For 6 films that contain oxygen we calculated the ionisation energy, minimum direct gap, surface energy and electron affinity with HSE06, using the unnamed plane-wave code. The results are collected in the table below.

| crystal | crystal structure | film | ionisation energy (eV) | minimum direct gap (eV) | surface energy (J/m²) | electron affinity (eV) |
|---|---|---|---|---|---|---|
| Mg2ZnCdO4(11-20) | P3m1 | 8.3 Å | 6.35 | 2.9 | 1.03 | 3.4 |
| SrSnO3(001) | Pnma | 11.4 Å | 6.97 | 2.9 | 1.28 | 4.0 |
| Li3AlGa2O6(010) | Cm | 9.2 Å | 7.04 | 3.6 | 0.77 | 3.5 |
| GaHO2(010) | Pnma | 7.4 Å | 7.72 | 4.4 | 1.30 | 3.4 |
| ThZrTiO6(010) | Cm | 3.9 Å | 7.73 | 5.4 | 0.84 | 2.3 |
| RbReO4(001) | I4_1/a | 6.5 Å | 8.62 | 6.1 | 0.13 | 2.6 |

The table shows an inverse tendency between minimum direct gap and electron affinity. A larger minimum direct gap mostly comes with a smaller electron affinity. A counterexample: Li3AlGa2O6(010) (minimum direct gap 3.6 eV, electron affinity 3.5 eV) and Mg2ZnCdO4(11-20) (minimum direct gap 2.9 eV, electron affinity 3.4 eV). The minimum direct gap of Li3AlGa2O6(010) is larger, yet its electron affinity is larger.